### Results for point defects in crystals that contain cadmium: change in volume per atom and distance to the site's neighbours

Using UPET with PET-OMat-S+D3(BJ), we computed the change in volume per atom and distance to the site's neighbours of 11 point defects in crystals that contain cadmium. The table gives the values.

| crystal | crystal structure | defect | change in volume (%) | mean distance to neighbours (Å) |
|---|---|---|---|---|
| MgZn3CdSe5 | R3m | 6.67% N | −3.808 | 1.985 |
| CdHgI4 | P-4m2 | S-doped, cell of 24 atoms | −3.769 | 2.467 |
| ZnCdSn2O6 | R3 | Al-doped, cell of 40 atoms | −1.922 | 1.964 |
| Cd5Te4S | R3m | P-doped, cell of 30 atoms | −1.864 | 2.488 |
| CdHgBr4 | P-4m2 | Se-doped, +0.75% biaxial strain in the (001) plane, cell of 24 atoms | −1.754 | 2.548 |
| Zn3CdSe2S2 | P3m1 | 12.5% P | −0.745 | 2.327 |
| Cr2CdO4 | spinel | In-doped, cell of 28 atoms | −0.359 | 2.088 |
| ZnCdHgS3 | C2 | Li-doped, cell of 24 atoms | −0.222 | 2.462 |
| Mg2ZnCdO4 | Pmm2 | B-doped, cell of 32 atoms | 0.595 | 1.891 |
| MgZnCdS3 | P3m1 | Te-doped, cell of 24 atoms | 3.520 | 2.774 |
| MgZn4CdO6 | Cm | Cl-doped, cell of 24 atoms | 5.823 | 2.447 |

No clear trend linked the distance to the site's neighbours to the change in volume per atom in this set of crystals. Te-doped MgZnCdS3 came out with the largest distance to the site's neighbours, 2.774 Å, while B-doped Mg2ZnCdO4 had the smallest distance to the site's neighbours, 1.891 Å.